Below are calculated values for 11 crystals with the hcp structure. The table gives the mean nearest-neighbour distance and lattice parameter c, computed with SevenNet-0 in SevenNet 0.13.0.

<table>
<tr><th>crystal</th><th>mean nearest-neighbour distance (Å)</th><th>c (Å)</th></tr>
<tr><td>Fe</td><td>2.411</td><td>3.89</td></tr>
<tr><td>Os</td><td>2.698</td><td>4.35</td></tr>
<tr><td>Rh</td><td>2.720</td><td>4.44</td></tr>
<tr><td>Pd</td><td>2.796</td><td>4.56</td></tr>
<tr><td>Pt</td><td>2.807</td><td>4.58</td></tr>
<tr><td>V</td><td>2.618</td><td>4.66</td></tr>
<tr><td>Li</td><td>3.051</td><td>4.98</td></tr>
<tr><td>Hf</td><td>3.157</td><td>5.14</td></tr>
<tr><td>Nb</td><td>2.898</td><td>5.22</td></tr>
<tr><td>La</td><td>3.743</td><td>6.11</td></tr>
<tr><td>Na</td><td>3.758</td><td>6.14</td></tr>
</table>

The largest lattice parameter c belongs to Na, at 6.14 Å. The smallest belongs to Fe, at 3.89 Å. In general, a larger mean nearest-neighbour distance goes with a larger lattice parameter c. Rh and V break the tendency. With 2.720 Å, Rh has a larger mean nearest-neighbour distance than V, which has 2.618 Å. Yet the lattice parameter c of Rh, 4.44 Å, is smaller than that of V, 4.66 Å.